Data brief: minimum direct gap and effective electron mass of crystals that contain gallium

Below are minimum direct gap and effective electron mass of 7 crystals that contain gallium. None of the values is measured. They were computed in VASP with AM05. These calculations start from structures relaxed with PBE. Unlike the other columns, the mean atomic mass is taken from the formula.

| crystal | minimum direct gap (eV) | mean atomic mass (u) | electron mass (mₑ) |
|---|---|---|---|
| LuGaO3 (Imm2) | 3.02 | 59 | 0.30 |
| Al4GaAs5 (Imm2) | 1.35 | 55 | 0.09 |
| GaInAg2O4 (P-6m2) | 0.98 | 58 | 0.28 |
| YGa4N5 (Immm) | 0.52 | 44 | 0.38 |
| AlGa2B2P5 (R3m) | 0.74 | 34 | 0.44 |
| Li2GaInO4 (P-6m2) | 2.09 | 33 | 0.32 |
| AlGa2As3 (Cm) | 0.48 | 65 | 0.03 |

No crystal here exceeds AlGa2B2P5 in effective electron mass, at 0.44 mₑ. None falls below AlGa2As3, at 0.03 mₑ. Sorting by effective electron mass roughly reverses the order by mean atomic mass. The crystals with a larger effective electron mass mostly show a lower mean atomic mass. LuGaO3 goes against this trend. Its effective electron mass is larger than that of Al4GaAs5, 0.30 mₑ against 0.09 mₑ. Yet its mean atomic mass is higher, 59 u against 55 u. The 3 crystals that contain aluminium have a mean effective electron mass of 0.19 mₑ. The others average 0.32 mₑ.